Gap between filled and empty levels and outward shift of the neighbours for a set of point defects in crystals that contain sulfur

The table below lists the gap between filled and empty levels and outward shift of the neighbours of 11 point defects in crystals that contain sulfur. All values were calculated with PBE+D3(BJ) in VASP 6.6.1.

| crystal | crystal structure | defect | gap between filled and empty levels (eV) | mean outward shift of neighbours (Å) |
|---|---|---|---|---|
| ZnCdP2S6 | C2 | P-on-S antisite (site 2 of 3), cell of 30 atoms | 0.00 | -0.039 |
| WS2 | P6_3/mmc | W vacancy, −1.5% biaxial strain in the (0001) plane, cell of 23 atoms | 0.00 | -0.019 |
| Sb2SeSI2 | Pmn2_1 | S-on-Sb antisite (3-fold site), cell of 24 atoms | 0.09 | 0.004 |
| GaIn3Se2S2 | R3m | S vacancy (site 2 of 2), cell of 31 atoms | 0.47 | -0.228 |
| W2Se3S | C2/m | Se-on-S antisite, cell of 24 atoms | 0.83 | 0.026 |
| WMoTeS3 | P3m1 | Te-on-Mo antisite, cell of 24 atoms | 0.00 | 0.212 |
| MoS2 | P6_3/mmc | S vacancy, cell of 23 atoms | 0.23 | -0.028 |
| GeSnSe3S | P3m1 | Se-on-Sn antisite, cell of 24 atoms | 0.00 | -0.036 |
| W4Se5S3 | Pm | W vacancy (site 2 of 4), cell of 23 atoms | 0.00 | -0.015 |
| Sn2Se3S | P3m1 | Se vacancy (site 3 of 3), cell of 23 atoms | 0.14 | 0.020 |
| MoSeS | P6_3mc | Se vacancy, +1.5% biaxial strain in the (0001) plane, cell of 23 atoms | 0.02 | -0.036 |

Sorting the table by outward shift of the neighbours does not bring the gap between filled and empty levels into any recognizable order. Looking at the outward shift of the neighbours column, the largest value is 0.212 Å for the Te-on-Mo antisite in WMoTeS3 and the smallest is -0.228 Å for the S vacancy in GaIn3Se2S2. Of the crystals in the table, 4 contain tungsten. Their mean outward shift of the neighbours is 0.051 Å, while the others average -0.049 Å.